### Crystals that contain arsenic: band gaps

For 9 crystals that contain arsenic, band gaps were calculated with PBE0@PBE using GPAW 26.7.0. The results are given below. Atomic positions and cell parameters were taken from a preceding PBEsol relaxation. Mean atomic masses are obtained from the formulas, not from the calculations.

| crystal | structure | mean atomic mass (u) | band gap (eV) |
|---|---|---|---|
| SrMg2As2 | P-3m1 | 57 | 2.594 |
| AlGa3As2P2 | Cmm2 | 56 | 2.505 |
| Al3Sb2As | I-4m2 | 67 | 2.178 |
| AlInAs2 | I-42d | 73 | 2.121 |
| Ga3AlAs4 | P3m1 | 67 | 2.043 |
| AlGa3SbAs2P | Pm | 67 | 1.809 |
| GaInAsP | Pmn2_1 | 73 | 1.643 |
| Ca3SbAs | Pm-3m | 63 | 1.627 |
| Al2BSbAs2 | I-4m2 | 56 | 1.608 |

Band gap ranges from 1.608 eV for Al2BSbAs2 to 2.594 eV for SrMg2As2. In this set of crystals, mean atomic mass shows no clear dependence on band gap. For the subset of 4 crystals that contain antimony, the average band gap is 1.805 eV. The complementary subset averages 2.181 eV.